### Point defects in crystals that contain selenium and their calculated maximum shift of a host atom, outward shift of the neighbours and defect formation energy

The following table summarises the maximum shift of a host atom, outward shift of the neighbours and defect formation energy obtained so far for 20 point defects in crystals that contain selenium. Every value comes from a calculation with PBEsol, run in the unnamed code.

| crystal | crystal structure | defect | max. shift of a host atom (Å) | mean outward shift of neighbours (Å) | defect formation energy (eV) |
|---|---|---|---|---|---|
| Zn4SeS3 | P-43m | S vacancy, cell of 31 atoms | 0.3 | −0.32 | 3.8 |
| ZrSeS | – | Zr vacancy (next to 2 S and 4 Se), sheet, cell of 35 atoms | 0.8 | −0.30 | 6.4 |
| Ga2CdSe4 | I-4 | Cd vacancy, +3% biaxial strain in the (001) plane, cell of 34 atoms | 0.3 | −0.26 | 3.2 |
| MnBi2Se4 | C2/m | Mn-on-Bi antisite (6-fold site), cell of 28 atoms | 0.3 | −0.22 | 0.5 |
| Zn3Hg2Se5 | R3m | Zn-on-Hg antisite (site 2 of 2), cell of 30 atoms | 0.2 | −0.17 | −1.0 |
| Ge5SnSe6 | Pm | Se vacancy (site 2 of 4), cell of 23 atoms | 0.6 | −0.16 | 2.2 |
| MgZn3Se2S2 | P3m1 | Zn-on-Mg antisite, cell of 32 atoms | 0.1 | −0.08 | 1.2 |
| GaCuHg2Se4 | I-42m | Cu-on-Ga antisite, cell of 32 atoms | 0.1 | −0.07 | 1.4 |
| Ta4SeS3N4 | I4mm | S vacancy (next to 4 N, 4 S and 5 Ta), cell of 23 atoms | 0.2 | −0.06 | 1.7 |
| SnPbSe2 | Cm | Se-on-Pb antisite (site 3 of 3), cell of 24 atoms | 0.2 | −0.04 | 2.1 |
| KNi2Se2 | I4/mmm | Ni vacancy, cell of 24 atoms | 0.0 | −0.02 | 0.3 |
| Mo5Te2Se8 | – | Te-on-Se antisite (site 4 of 8), sheet, cell of 30 atoms | 0.1 | 0.00 | 0.7 |
| TiSe | Pnma | Ti-on-Se antisite, cell of 32 atoms | 0.2 | 0.03 | 7.4 |
| Sc8Se | P-62m | Sc vacancy (12-fold site), cell of 26 atoms | 0.1 | 0.05 | 1.6 |
| Na3SbSe4 | I-43m | Na vacancy, cell of 31 atoms | 0.4 | 0.08 | 2.6 |
| Sn3Pb3Te2SeS3 | Cm | S-on-Pb antisite (site 2 of 2), cell of 36 atoms | 0.4 | 0.09 | 1.7 |
| Zn3Hg2SeS4 | R3m | Se-on-S antisite (next to 1 Hg and 3 Zn), cell of 30 atoms | 0.1 | 0.09 | 0.1 |
| Cd3Hg3Te3Se2S | Cm | Te-on-Hg antisite (site 2 of 2), cell of 36 atoms | 0.3 | 0.10 | 1.7 |
| LiAlCo4Se8 | F-43m | Li-on-Co antisite, cell of 28 atoms | 0.3 | 0.17 | −0.1 |
| MgPbTeSe | R3m | Te-on-Mg antisite, cell of 28 atoms | 0.6 | 0.18 | 3.0 |

Of all the entries, the Te-on-Mg antisite in MgPbTeSe shows the largest outward shift of the neighbours, namely 0.18 Å, and the S vacancy in Zn4SeS3 the smallest, namely −0.32 Å. Within this set, the outward shift of the neighbours does not follow the defect formation energy in any recognisable way. If we group together the 4 crystals that contain tellurium, their mean outward shift of the neighbours comes to 0.09 Å, while the other crystals average −0.08 Å. All defects considered here are neutral, with energies given for atoms exchanged with the pure elements.